### Single layers compared by mean nearest-neighbour distance, maximum atomic spin moment and density of states near the Fermi level

For 16 single layers the table gives mean nearest-neighbour distance, maximum atomic spin moment and density of states near the Fermi level, each value calculated at the PBEsol level with GPAW.

| crystal | mean nearest-neighbour distance (Å) | max. spin moment of an atom (μB) | DOS within 0.2 eV of the Fermi level (states/eV per atom) |
|---|---|---|---|
| Sr2FeI2O2 | 2.55 | 3.1 | 0.29 |
| Ti2Br3Cl3 | 2.43 | 0.7 | 0.45 |
| ZrMnPTe2 | 2.54 | 1.7 | 0.50 |
| VO2 | 1.94 | 0.5 | 0.54 |
| MnFePBr | 2.30 | 2.4 | 0.63 |
| Fe2AsI | 2.48 | 2.3 | 0.65 |
| MnTe | 2.53 | 1.6 | 0.67 |
| MnS | 2.22 | 1.2 | 0.70 |
| FeCl2 | 2.43 | 3.4 | 0.71 |
| MnPTe3 | 2.51 | 1.8 | 0.74 |
| Fe2PCl | 2.31 | 2.2 | 0.74 |
| TiPbPBr | 2.54 | 0.3 | 0.76 |
| FeBiSbTe4 | 2.89 | 3.0 | 0.78 |
| CrSeS | 2.36 | 2.2 | 0.79 |
| CrSe2 | 2.46 | 2.3 | 0.84 |
| CuBr2 | 2.54 | 0.4 | 1.20 |

If you try to line up the maximum atomic spin moments against the mean nearest-neighbour distances, no clear pattern comes out for these crystals. If you split the table, the 6 crystals that contain iron come to a mean maximum atomic spin moment of 2.7 μB, and the rest to 1.3 μB.